Computed minimum direct gap and maximum zone-centre phonon frequency without LO shift of some crystals of two elements

Here we compare 17 crystals of two elements by their minimum direct gap and maximum zone-centre phonon frequency without LO shift. The values are not measured but calculated, with rSCAN in VASP.

```
crystal,structure,minimum direct gap (eV),"max. phonon at Γ, no LO shift (cm⁻¹)"
Si3Sn,P3m1,0.3,466.56
PbS,rock salt,0.7,65.17
ZrC,zinc blende,0.8,527.58
SiGe,Pmma,0.8,485.54
Si3Ge,P3m1,1.0,496.31
InP,zinc blende,1.0,299.04
InP,wurtzite,1.1,331.04
CdTe,zinc blende,1.1,136.63
ScN,rock salt,1.3,319.11
BaC2,I4/mmm,2.6,1902.57
SrC2,I4/mmm,2.8,1915.73
AlN,wurtzite,5.0,746.70
CsCl,rock salt,5.5,101.43
KCl,rock salt,5.8,148.72
KF,rock salt,6.9,199.95
MgF2,fluorite,8.1,417.83
CaF2,fluorite,8.2,331.71
```

Knowing the minimum direct gap of a crystal in this table tells us little about its maximum zone-centre phonon frequency without LO shift. Among the crystals listed, 3 contain fluorine. Their minimum direct gap averages 7.7 eV, compared with 2.1 eV for the others. The minimum direct gap ranges from 0.3 eV for Si3Sn to 8.2 eV for CaF2.